### Calculated substitution energy and distance to the site's neighbours of vanadium-doped crystals that contain tungsten

This table collects the calculated substitution energy and distance to the site's neighbours of 8 vanadium-doped crystals that contain tungsten. Quantum ESPRESSO 7.5 serves for all calculations, which use PBEsol.

| crystal | crystal structure | defect | substitution energy (eV) | mean distance to neighbours (Å) |
|---|---|---|---|---|
| CaWO4 | I4_1/a | V-doped, cell of 24 atoms | 1.771 | 1.7269 |
| WMoO6 | Cmcm | V-doped, cell of 32 atoms | 1.588 | 1.8258 |
| W3MoO12 | P4 | V-doped, cell of 32 atoms | 1.907 | 1.8292 |
| Li2ZrWO6 | R3 | V-doped, cell of 40 atoms | 2.300 | 1.8954 |
| TaW2MoN4 | P-3m1 | V-doped, cell of 32 atoms | -0.339 | 2.1494 |
| TaW2Mo2C5 | P3m1 | V-doped, cell of 40 atoms | 0.341 | 2.1658 |
| WSi2 | I4/mmm | V-doped, cell of 27 atoms | -0.361 | 2.5744 |
| W | bcc | V-doped, cell of 32 atoms | -0.445 | 2.7094 |

Of all entries, V-doped W shows the largest distance to the site's neighbours, at 2.7094 Å, while V-doped CaWO4 shows the smallest distance to the site's neighbours, at 1.7269 Å. The distance to the site's neighbours and the substitution energy run in opposite directions: where the distance to the site's neighbours is larger, the substitution energy is usually lower. One exception is V-doped Li2ZrWO6: its distance to the site's neighbours is larger than that of V-doped CaWO4 (1.8954 Å against 1.7269 Å), yet its substitution energy is higher (2.300 eV against 1.771 eV). We split the table into the 4 crystals that contain oxygen and the others. Their mean distance to the site's neighbours is 1.8193 Å and 2.3998 Å, respectively. Defect energies refer to neutral defects, with atoms exchanged with the pure elements.